Using GPAW with PBE, the electron affinity, band gap and ionisation energy were calculated for 14 films with (110) faces that contain nitrogen. The table shows the results. Before these calculations, the structures had been relaxed with another method, PBEsol.

```
crystal          crystal structure                     film  electron affinity (eV)  band gap (eV)  ionisation energy (eV)
BC2N(110)                   P222_1                   10.2 Å                     5.1          0.326                    5.46
InN(110)               zinc blende                    5.3 Å                     4.5          0.641                    5.15
Si4SbN3O2(110)                   –   9 Å, Sb at the surface                     4.3          0.680                    4.94
GaAlN2(110)                      –  10 Å, Al at the surface                     3.6          0.795                    4.37
InAlN2(110)                  I-42d                   10.0 Å                     4.2          1.066                    5.30
ScAlGaN3(110)                 I4mm                    6.5 Å                     2.6          1.487                    4.11
GaN(110)               zinc blende                    6.4 Å                     4.1          1.715                    5.83
Mg2HgSi3N6(110)                  –  10 Å, Hg at the surface                     3.4          2.153                    5.57
Mg2Si3GeN6(110)                  –  10 Å, Ge at the surface                     3.2          2.205                    5.42
MgSiN2(110)                      –  10 Å, Mg at the surface                     2.6          2.665                    5.31
Mg2BeSi3N6(110)                  –  10 Å, Be at the surface                     3.5          2.804                    6.27
ZrNF(110)             half-Heusler                    9.1 Å                     1.9          2.889                    4.84
Li4PC2N3(110)                 Amm2                    4.0 Å                     1.6          3.299                    4.91
Si2N2O(110)                 Cmc2_1                    9.4 Å                     2.8          3.712                    6.49
```

Looking at the band gap column, the largest value belongs to Si2N2O(110) (3.712 eV) and the smallest to BC2N(110) (0.326 eV). On the whole, the band gap is smaller where the electron affinity is larger.

Compare Mg2BeSi3N6(110) with ScAlGaN3(110). The electron affinity of Mg2BeSi3N6(110) is larger (3.5 eV against 2.6 eV), while its band gap is larger (2.804 eV against 1.487 eV). A mean band gap of 1.116 eV is found for the 3 crystals that contain aluminium, and one of 2.099 eV for the others.